Comparing films that contain manganese by electron affinity, net spin moment per atom and ionisation energy

The table below lists the electron affinity, net spin moment per atom and ionisation energy of 6 films that contain manganese, all calculated with r2SCAN in the unnamed code.

```
crystal           crystal structure    film  electron affinity (eV)  net moment per atom (μB)  ionisation energy (eV)
La2MgMnO6(11-20)                R-3  11.0 Å                   4.127                       0.3                     6.0
MnZn4Se5(11-20)                 R3m   8.2 Å                   3.840                       0.5                     5.5
V2Mn2O7(010)                   C2/m  12.8 Å                   4.545                       0.9                     5.2
MnNiF6(11-20)                   R-3   4.9 Å                   7.984                       0.6                     8.4
Mn2As2O7(110)                  C2/m   5.2 Å                   4.268                       0.9                     6.4
Mn2ZnO6(11-20)                P-31m   9.6 Å                   6.922                       0.4                     7.0
```

Within this table, knowing the net spin moment per atom of a crystal does not help to predict its electron affinity in any clear way.